Maximum shift of a host atom, outward shift of the neighbours and defect formation energy for a set of point defects in crystals that contain tungsten

The table lists the maximum shift of a host atom, outward shift of the neighbours and defect formation energy of 6 point defects in crystals that contain tungsten, calculated with MACE-MPA-0+D3(BJ) in MACE 0.3.16.

<table>
<tr><th>crystal</th><th>crystal structure</th><th>defect</th><th>max. shift of a host atom (Å)</th><th>mean outward shift of neighbours (Å)</th><th>defect formation energy (eV)</th></tr>
<tr><td>W2Se3S</td><td>P3m1</td><td>Se vacancy (site 2 of 3), cell of 23 atoms</td><td>0.093</td><td>−0.1</td><td>2.8</td></tr>
<tr><td>W2SeS3</td><td>Pmm2</td><td>S vacancy (site 1 of 3), cell of 23 atoms</td><td>0.138</td><td>−0.1</td><td>3.2</td></tr>
<tr><td>W2TeSeS2</td><td>P3m1</td><td>Te vacancy, cell of 23 atoms</td><td>0.136</td><td>−0.1</td><td>1.2</td></tr>
<tr><td>WMo3S8</td><td>Pmm2</td><td>S vacancy (site 3 of 4), cell of 23 atoms</td><td>0.083</td><td>0.0</td><td>3.2</td></tr>
<tr><td>WMoSe4</td><td>P-6m2</td><td>Se vacancy (next to 3 Mo), −1.6% biaxial strain in the (0001) plane, cell of 23 atoms</td><td>0.041</td><td>0.0</td><td>2.7</td></tr>
<tr><td>WSi2</td><td>P6_222</td><td>Si vacancy, cell of 26 atoms</td><td>0.131</td><td>0.0</td><td>1.0</td></tr>
</table>

At 0.138 Å, the maximum shift of a host atom of the S vacancy in W2SeS3 is the largest in the set. That of the Se vacancy in WMoSe4, 0.041 Å, is the smallest. Crystals with a larger outward shift of the neighbours tend to have a smaller maximum shift of a host atom. The Si vacancy in WSi2 and the Se vacancy in W2Se3S run against this tendency: the Si vacancy in WSi2 has the larger outward shift of the neighbours (0.0 Å against −0.1 Å), yet its maximum shift of a host atom is larger (0.131 Å against 0.093 Å).